The table lists the maximum zone-centre phonon frequency without LO shift, elastic constant C44 and formation energy of 13 crystals of space group P-3m1, calculated with PET-OMAD-S in UPET.

| crystal | max. phonon at Γ, no LO shift (cm⁻¹) | C44 (GPa) | formation energy (eV/atom) |
|---|---|---|---|
| TiTa5C6 | 701.8 | 207.22 | −0.754 |
| Ti2VC3 | 686.7 | 184.98 | −0.822 |
| Hf2TiC3 | 668.0 | 184.26 | −0.949 |
| Zr2NbC2N | 626.0 | 182.95 | −1.242 |
| Zr2RuN3 | 577.8 | 165.17 | −1.227 |
| Mg3As2 | 283.5 | 26.21 | −0.609 |
| Al2CuPt | 269.1 | 50.76 | −0.454 |
| Ti4W5 | 255.1 | 28.02 | 0.011 |
| Cd2SnS3 | 243.1 | 33.52 | −0.515 |
| Lu2Mg9Sc | 242.2 | 10.80 | 0.009 |
| ScNbTe2 | 231.5 | 104.38 | −0.669 |
| Cd3Pd2 | 187.1 | 21.54 | −0.295 |
| HfNb2 | 178.8 | 26.41 | 0.075 |

A higher elastic constant C44 usually goes with a higher maximum zone-centre phonon frequency without LO shift in this set. ScNbTe2 and Mg3As2 go the other way. ScNbTe2 has the higher elastic constant C44, 104.38 GPa against 26.21 GPa, and still its maximum zone-centre phonon frequency without LO shift is lower, 231.5 cm⁻¹ against 283.5 cm⁻¹. At 207.22 GPa, the elastic constant C44 of TiTa5C6 is the highest in the set. Lu2Mg9Sc has the lowest, 10.80 GPa.